### Crystals of the Cu3Au type that contain palladium: Fermi velocity, formation energy and product of resistivity and mean free path

The table lists Fermi velocity, formation energy and product of resistivity and mean free path for 6 crystals of the Cu3Au type that contain palladium. All values were calculated at the r2SCAN level with the unnamed code.

```
crystal  mean Fermi velocity (×10⁵ m/s)  formation energy (eV/atom)  resistivity × mean free path (×10⁻¹⁶ Ω m²)
TiPd3                               2.7                     -0.6606                                      30.784
LaPd3                               7.9                     -0.8310                                      18.966
Ag3Pd                               9.8                     -0.0747                                       9.993
Au3Pd                               9.3                     -0.0912                                       9.889
MgPd3                               3.3                     -0.4691                                       8.413
AuPd3                               3.1                     -0.0668                                       7.027
```

AuPd3 has the highest formation energy here (-0.0668 eV/atom). LaPd3 has the lowest (-0.8310 eV/atom). The formation energy and the product of resistivity and mean free path tend to move in opposite directions. Ag3Pd and MgPd3 go against this tendency. Ag3Pd has the higher formation energy (-0.0747 eV/atom against -0.4691 eV/atom), but its product of resistivity and mean free path is larger (9.993 ×10⁻¹⁶ Ω m² against 8.413 ×10⁻¹⁶ Ω m²).